Computed minimum direct gaps for a set of crystals of space group Cmmm that contain oxygen

Calculations with PBE in FLEUR supply the minimum direct gaps of the 9 crystals of space group Cmmm that contain oxygen shown below. The crystal structures had previously been relaxed with PBEsol, and these calculations were made on the relaxed structures. Unlike the other columns, the mean atomic mass requires no calculation, being fixed by the formula.

| crystal | mean atomic mass (u) | minimum direct gap (eV) |
|---|---|---|
| Sr3HfTi2O9 | 45.4 | 2.547 |
| LuTaO4 | 70.0 | 2.801 |
| HfTiO4 | 48.4 | 2.288 |
| ZrHfO4 | 55.6 | 3.707 |
| Nb2O5 | 38.0 | 2.239 |
| SiGe2PbO8 | 42.4 | 0.773 |
| TiSi3O8 | 21.7 | 1.788 |
| HfSnO4 | 60.2 | 2.420 |
| Hf3SiO8 | 57.6 | 2.869 |

Taken as a whole, the table shows a higher mean atomic mass for crystals whose minimum direct gap is larger. Compare ZrHfO4 and LuTaO4: the minimum direct gap is larger for ZrHfO4 (3.707 eV against 2.801 eV), whereas the mean atomic mass of ZrHfO4 is lower (55.6 u against 70.0 u). This does not follow the tendency.